We calculated the mean nearest-neighbour distance and density of 12 crystals of space group R-3 that contain tellurium with PBEsol, using GPAW 26.7.0, and the results are listed below.

| crystal | mean nearest-neighbour distance (Å) | density (g/cm³) |
|---|---|---|
| PdPt2Te6 | 2.6885 | 9.71 |
| Mo6SbTe8 | 2.7080 | 7.99 |
| Bi2TeO6 | 2.0313 | 7.70 |
| Cr2Te3 | 2.6789 | 7.09 |
| WTeO6 | 1.9016 | 6.94 |
| Zr2Te3 | 2.8673 | 6.94 |
| SbTe3H | 2.3863 | 6.76 |
| AsTe3H | 2.3587 | 6.75 |
| Ba2SrTeO6 | 2.1430 | 6.20 |
| AlInTe3 | 2.7883 | 6.02 |
| CaMg3Te8 | 2.8291 | 5.24 |
| Y2TeO6 | 1.9726 | 4.36 |

Sorting by density does not bring any clear order into mean nearest-neighbour distance for this set. Zr2Te3 comes out on top in mean nearest-neighbour distance, at 2.8673 Å, while WTeO6 sits at the bottom with 1.9016 Å.